# Calculated volume per atom, maximum zone-centre phonon frequency without LO shift and minimum optical phonon frequency for crystals of two elements

We take 11 crystals of two elements and compare their volume per atom, maximum zone-centre phonon frequency without LO shift and minimum optical phonon frequency, calculated with PBEsol using Quantum ESPRESSO.

```
crystal              volume per atom (Å³)  max. phonon at Γ, no LO shift (cm⁻¹)  min. optical phonon at Γ (cm⁻¹)
Co2Cu (CdI2 type)                    10.7                                304.20                              104
Sc2O3 (R-3c)                         11.5                                639.53                              205
WSi2 (P6_222)                        13.3                                420.38                              155
Al2Cu (Immm)                         14.2                                346.72                              142
Ti3Cu (Pm-3n)                        14.9                                299.62                              132
Ti3Al (P6_3/mmc)                     16.1                                321.99                              142
Hf2Cu (I4/mmm)                       18.0                                162.79                              126
Au2Pb (cubic Laves)                  21.0                                186.55                              −27
Cu3As (ReO3 type)                    22.9                                350.97                             −108
BaSi (Cmcm)                          30.2                                347.56                               74
BaS (NiAs type)                      32.0                                231.83                               49
```

As the minimum optical phonon frequency goes up, the volume per atom mostly goes down. The trend fails for Ti3Al and Co2Cu. Ti3Al leads in minimum optical phonon frequency, 142 cm⁻¹ to 104 cm⁻¹, and yet its volume per atom of 16.1 Å³ is larger than the 10.7 Å³ of Co2Cu. The volume per atom spans from Co2Cu, at 10.7 Å³, to BaS, at 32.0 Å³. A minus sign on a phonon frequency here marks an imaginary frequency. If one shows up, this form of the structure is not stable.